The table lists the distance to the site's neighbours and change in volume per atom of 18 aluminium-doped crystals, calculated with PBEsol in GPAW 26.7.0.

\begin{tabular}{lrrrr}
\hline
crystal & crystal structure & defect & mean distance to neighbours (Å) & change in volume (\%) \\
\hline
Si3Ge & Cmcm & Al-doped, +2.4\% biaxial strain in the (010) plane, cell of 32 atoms & 2.446 & 0.1 \\
Ga2InAs3 & Pmm2 & Al-doped, cell of 24 atoms & 2.470 & -0.3 \\
Si2GeSn & Pmm2 & Al-doped, cell of 24 atoms & 2.608 & 0.7 \\
Si7Ge & R3 & Al-doped, −1.5\% biaxial strain in the (0001) plane, cell of 32 atoms & 2.469 & -0.1 \\
Si10GeSn & Cm & Al-doped, cell of 36 atoms & 2.431 & 0.5 \\
SiGe9 & I-4m2 & Al-doped, cell of 30 atoms & 2.462 & 0.3 \\
HfSiC2 & P3m1 & Al-doped, cell of 32 atoms & 2.076 & 0.8 \\
Si3Ge3N8 & Pm & Al-doped, cell of 28 atoms & 1.863 & 1.7 \\
Si3Ge2 & C2/m & Al-doped, cell of 30 atoms & 2.443 & 0.7 \\
SiC & wurtzite & Al-doped, cell of 36 atoms & 1.986 & 0.9 \\
ReB2 & P6\_3/mmc & Al-doped, cell of 24 atoms & 2.028 & 4.3 \\
Si7C & R3m & Al-doped, cell of 32 atoms & 2.444 & 4.4 \\
Si5Ge3 & Pm & Al-doped, cell of 32 atoms & 2.448 & 0.8 \\
TaGa3 & I4/mmm & Al-doped, cell of 36 atoms & 2.809 & 0.0 \\
Si5Ge6Sn & P3m1 & Al-doped, cell of 48 atoms & 2.453 & 0.5 \\
Ga3InAs4 & Amm2 & Al-doped, cell of 32 atoms & 2.472 & -0.1 \\
Ge & diamond & Al-doped, cell of 32 atoms & 2.462 & 0.0 \\
Si3GeSnC3 & P3m1 & Al-doped, cell of 32 atoms & 2.075 & 0.6 \\
\hline
\end{tabular}

Where the distance to the site's neighbours is larger, the change in volume per atom is usually smaller. Compared with Al-doped Si3Ge, Al-doped Si2GeSn has a larger distance to the site's neighbours (2.608 Å against 2.446 Å) but a larger change in volume per atom (0.7 % against 0.1 %), contrary to the trend. A second exception is found for Al-doped Si7C and Al-doped Si3GeSnC3. Al-doped Si7C has the larger distance to the site's neighbours of the two (2.444 Å against 2.075 Å), yet its change in volume per atom is larger than that of Al-doped Si3GeSnC3 (4.4 % against 0.6 %). The 3 crystals that contain gallium have a mean change in volume per atom of -0.1 %, compared with 1.1 % for the others.